# Surface energy, density of states near the Fermi level and work function of films that contain niobium

This section reports calculated values of the surface energy, density of states near the Fermi level and work function for 18 films that contain niobium. All calculations were carried out in VASP at the r2SCAN level.

| crystal | crystal structure | film | surface energy (J/m²) | DOS within 0.2 eV of the Fermi level (states/eV per atom) | work function (eV) |
|---|---|---|---|---|---|
| ZrHfNbN3(11-20) | P3m1 | 9.5 Å | 2.55 | 0.39 | 3.136 |
| Nb8Au(101) | I4/mmm | 9.5 Å | 2.48 | 1.06 | 3.609 |
| TiNb2N3(010) | Cmcm | 22.9 Å | 2.21 | 0.40 | 3.722 |
| TiNbCN(010) | C2/m | 4.6 Å | 3.20 | 0.42 | 3.748 |
| TiNbB2(010) | Amm2 | 9.8 Å | 3.68 | 0.58 | 3.901 |
| HfTa2NbC4(010) | C2/m | 6.3 Å | 3.49 | 0.41 | 3.908 |
| NbMo2(10-10) | P-3m1 | 11.6 Å | 3.06 | 0.70 | 3.963 |
| Nb2SbC(11-20) | P6_3/mmc | 5.0 Å | 1.84 | 0.69 | 4.066 |
| NbW2Mo3(100) | C2/m | 19.0 Å | 3.89 | 0.58 | 4.081 |
| Nb3CN2(010) | Amm2 | 4.6 Å | 3.32 | 1.13 | 4.110 |
| NbAl6W(010) | C2/m | 5.8 Å | 2.00 | 0.32 | 4.369 |
| NbWCN(11-20) | P3m1 | 8.7 Å | 3.47 | 0.49 | 4.390 |
| TiNbAl6(010) | C2/m | 9.5 Å | 2.08 | 0.54 | 4.407 |
| NbAl3(100) | I4/mmm | 5.7 Å | 2.19 | 0.57 | 4.444 |
| NbRh(110) | P4/mmm | 6.0 Å | 2.57 | 1.00 | 4.447 |
| TiNb2Mo3(110) | P4/mmm | 4.5 Å | 2.59 | 1.36 | 4.498 |
| Ta2NbCN2(010) | Amm2 | 9.2 Å | 3.37 | 0.42 | 4.591 |
| NbNi3(100) | Pmmn | 6.3 Å | 2.33 | 0.47 | 4.730 |

Of all crystals listed, NbNi3(100) shows the largest work function (4.730 eV). At the other end of the range stands ZrHfNbN3(11-20), with 3.136 eV. Knowledge of the density of states near the Fermi level of a crystal in this table gives little indication of its work function.